The following table contains 16 crystals that contain tin. For each, the band gap, mean nearest-neighbour distance and density were computed with r2SCAN in the unnamed code.

```
crystal,structure,band gap (eV),mean nearest-neighbour distance (Å),density (g/cm³)
SnO2,P3_221,2.4,1.9455,5.0
Ti3SnO8,Immm,2.2,1.9616,5.0
TiSn3O8,Immm,2.5,2.0025,6.3
Hf3SnO8,I-42m,4.4,2.0291,9.7
ZrSnO4,Pmma,2.5,2.0767,6.1
SnO2,fluorite,0.8,2.1941,7.7
Si3Sn,R3m,0.3,2.4165,3.6
Zn2Sn2Sb3P,C2,0.3,2.5266,5.5
NiSn,NiAs type,0.0,2.5628,8.7
Sn2C,antifluorite,0.0,2.7333,6.6
CuSn2,fluorite,0.0,2.7832,7.5
InAu2Sn,P-6m2,0.0,2.8304,11.6
ScPd2Sn,Heusler,0.0,2.8316,8.9
AuSn,NiAs type,0.0,2.8380,11.4
AuSn,rock salt,0.0,2.8424,11.4
Ag3Pd3Sn2,Pmm2,0.0,2.8609,10.6
```

In general, the band gap is smaller where the mean nearest-neighbour distance is larger, with some exceptions. Not every pair follows the trend, however. Hf3SnO8 has a larger mean nearest-neighbour distance than SnO2 (P3_221), with 2.0291 Å compared with 1.9455 Å, but its band gap of 4.4 eV is larger than the 2.4 eV of SnO2 (P3_221). No crystal in the table exceeds the mean nearest-neighbour distance of Ag3Pd3Sn2, which is 2.8609 Å, and none falls below that of SnO2 (P3_221), which is 1.9455 Å. Although the mean nearest-neighbour distance is almost identical for TiSn3O8 (2.0025 Å) and Hf3SnO8 (2.0291 Å), the band gap is 2.5 eV for the former and 4.4 eV for the latter.